## Table of band gaps for crystals of space group P6_3mc

Calculations with LDA in GPAW gave the band gaps of 10 crystals of space group P6_3mc, which are listed in the table. The structures used here had first been relaxed with r2SCAN. The mean atomic mass was worked out from the formula and was not part of the computed results.

| crystal | mean atomic mass (u) | band gap (eV) |
|---|---|---|
| AlGaInP3 | 50.7 | 0.9 |
| MgCd2S3 | 57.6 | 1.4 |
| K6ZnTe4 | 73.7 | 1.4 |
| K6ZnSe4 | 56.0 | 1.5 |
| Na6ZnSe4 | 47.2 | 1.5 |
| K6ZnS4 | 38.9 | 1.8 |
| GeSn3C2 | 75.5 | 0.0 |
| GePb3C2 | 119.7 | 0.0 |
| ZnS | 48.7 | 1.9 |
| AlGaInAs3 | 72.7 | 0.0 |

Where the mean atomic mass was higher, the band gap was mostly smaller. An example that did not follow was MgCd2S3 against AlGaInP3. The mean atomic mass was 57.6 u for MgCd2S3 and 50.7 u for AlGaInP3, yet the band gap of MgCd2S3 (1.4 eV) was larger than that of AlGaInP3 (0.9 eV). K6ZnTe4 and AlGaInAs3 showed that a similar mean atomic mass (73.7 u against 72.7 u) need not mean a similar band gap: they had 1.4 eV and 0.0 eV. Measured band gaps are usually larger than those calculated with LDA.